Table of density and volume per atom for crystals of space group P3m1

In this experiment 10 crystals of space group P3m1 were calculated with rev-vdW-DF2 in VASP, and their density and volume per atom are set out below. The mean atomic mass is not a calculated result. It follows directly from the chemical formula.

| crystal | mean atomic mass (u) | density (g/cm³) | volume per atom (Å³) |
|---|---|---|---|
| PtW2Te4Se2 | 136.8 | 9.2 | 24.609 |
| WMoTe4 | 131.7 | 8.6 | 25.404 |
| W4Te3Se5 | 126.1 | 9.3 | 22.512 |
| CdPbSbCl | 119.2 | 6.4 | 30.824 |
| Sn2Te3Se | 116.5 | 6.3 | 30.591 |
| TiGe2SbTe5 | 105.9 | 6.2 | 28.142 |
| Ti4Te6SeS | 89.0 | 5.8 | 25.484 |
| ZrWSe2S2 | 82.9 | 6.5 | 21.272 |
| VMoSnSe6 | 82.2 | 6.2 | 22.129 |
| Nb2Si3Sn2C3 | 54.4 | 5.8 | 15.449 |

Averaged over the 4 crystals that contain tungsten, the density is 8.4 g/cm³, against 6.1 g/cm³ for the others. The mean atomic mass and the density broadly go together: crystals whose mean atomic mass is higher mostly have a higher density. Sn2Te3Se and ZrWSe2S2 do not fit the pattern. With 116.5 u, Sn2Te3Se has a higher mean atomic mass than ZrWSe2S2 with 82.9 u, yet the density of Sn2Te3Se (6.3 g/cm³) is lower than that of ZrWSe2S2 (6.5 g/cm³).